We calculate the volume per atom, band gap and maximum atomic spin moment of 16 crystals that contain oxygen with PBE, using VASP 6.6.1, and collect the values in the table below.

| crystal | volume per atom (Å³) | band gap (eV) | max. spin moment of an atom (μB) |
|---|---|---|---|
| La3TiAl2O9 (P-3m1) | 11.532 | 0.00 | 0.6 |
| YFeBiO (P4/nmm) | 19.599 | 0.00 | 2.7 |
| NbV2IrO8 (C2/m) | 10.760 | 0.00 | 1.0 |
| Mg2CdCo3O6 (P3m1) | 10.192 | 0.00 | 2.6 |
| KRuO4 (I4_1/a) | 18.063 | 0.00 | 0.5 |
| Sr2CdReO6 (Fm-3m) | 14.362 | 0.00 | 0.7 |
| K2CoNiO4 (P-3m1) | 11.691 | 0.00 | 0.8 |
| TiTaV2O8 (Pm) | 10.876 | 0.00 | 1.5 |
| Ba2VSbO6 (Pm) | 18.666 | 0.00 | 0.6 |
| NbVO4 (I-4m2) | 12.379 | 0.00 | 1.7 |
| SrCoO2 (P4/mmm) | 13.323 | 0.00 | 1.8 |
| VO2 (P2_1/c) | 9.372 | 0.00 | 1.1 |
| TaNbV2O8 (C222) | 12.436 | 0.00 | 1.8 |
| Ni2PtTeO6 (R3) | 11.552 | 0.44 | 1.5 |
| CrCoO3 (R32) | 9.217 | 0.79 | 2.5 |
| FePO4 (P3_121) | 14.960 | 1.18 | 4.0 |

The volume per atom is largest for YFeBiO, at 19.599 Å³, and smallest for CrCoO3, at 9.217 Å³. Comparing the volume per atom with the band gap, we see no consistent pattern in this table.